The outward shift of the neighbours and maximum shift of a host atom of point defects in crystals that contain oxygen

The following table summarises the outward shift of the neighbours and maximum shift of a host atom obtained so far for 14 point defects in crystals that contain oxygen. Every value comes from a calculation with SevenNet-l3i5, run in SevenNet 0.13.0.

\begin{tabular}{lrrrr}
\hline
crystal & crystal structure & defect & mean outward shift of neighbours (Å) & max. shift of a host atom (Å) \\
\hline
SnSiO4 & P-42\_1m & Sn-on-Si antisite, cell of 24 atoms & 0.18 & 0.227 \\
Li3TaO4 & I-43m & Li vacancy, cell of 31 atoms & 0.08 & 0.125 \\
BiSbO4 & C2/c & Bi-on-Sb antisite, cell of 36 atoms & 0.11 & 0.154 \\
Ba2TiRuO6 & P4/mmm & O vacancy (next to 2 Ru), cell of 39 atoms & -0.05 & 0.103 \\
GeFe2O4 & spinel & Fe-on-Ge antisite, cell of 28 atoms & 0.13 & 0.130 \\
Li2TaNbO6 & R3 & Li vacancy (site 2 of 2), cell of 39 atoms & 0.11 & 0.140 \\
Sc2P3H3O9 & P6\_3/m & H vacancy, cell of 33 atoms & 0.02 & 0.035 \\
Cr2CoO4 & spinel & O vacancy, cell of 27 atoms & 0.05 & 0.075 \\
Ti3GeO8 & Immm & Ti vacancy (site 1 of 2), cell of 35 atoms & 0.13 & 0.211 \\
WO3 & P4/nmm & O vacancy (next to 1 W), cell of 31 atoms & 0.15 & 0.210 \\
Ir3WO8 & Immm & O vacancy (site 3 of 3), cell of 23 atoms & -0.08 & 0.152 \\
Li2ZrWO6 & R3 & Li vacancy (6-fold site), cell of 39 atoms & 0.12 & 0.138 \\
PtOsO4 & Cmmm & Pt vacancy, cell of 23 atoms & 0.14 & 0.162 \\
MgNiO2 & R-3m & Ni vacancy, cell of 27 atoms & 0.13 & 0.137 \\
\hline
\end{tabular}

There is a general tendency for the outward shift of the neighbours to be larger where the maximum shift of a host atom is larger, even if not every crystal follows it. The comparison between the O vacancy in Ir3WO8 and the Li vacancy in Li3TaO4 runs the other way. Although the maximum shift of a host atom of the O vacancy in Ir3WO8 is larger, at 0.152 Å against 0.125 Å, its outward shift of the neighbours is smaller, at -0.08 Å against 0.08 Å. With a maximum shift of a host atom of 0.154 Å against 0.130 Å for the Fe-on-Ge antisite in GeFe2O4, the Bi-on-Sb antisite in BiSbO4 too has the larger maximum shift of a host atom of its pair, and yet its outward shift of the neighbours, at 0.11 Å, is smaller than the 0.13 Å found for the Fe-on-Ge antisite in GeFe2O4. The maximum shift of a host atom ranges from 0.035 Å for the H vacancy in Sc2P3H3O9 up to 0.227 Å for the Sn-on-Si antisite in SnSiO4. Although the maximum shift of a host atom of the Bi-on-Sb antisite in BiSbO4 (0.154 Å) is very close to that of the O vacancy in Ir3WO8 (0.152 Å), the two differ clearly in outward shift of the neighbours, with 0.11 Å against -0.08 Å.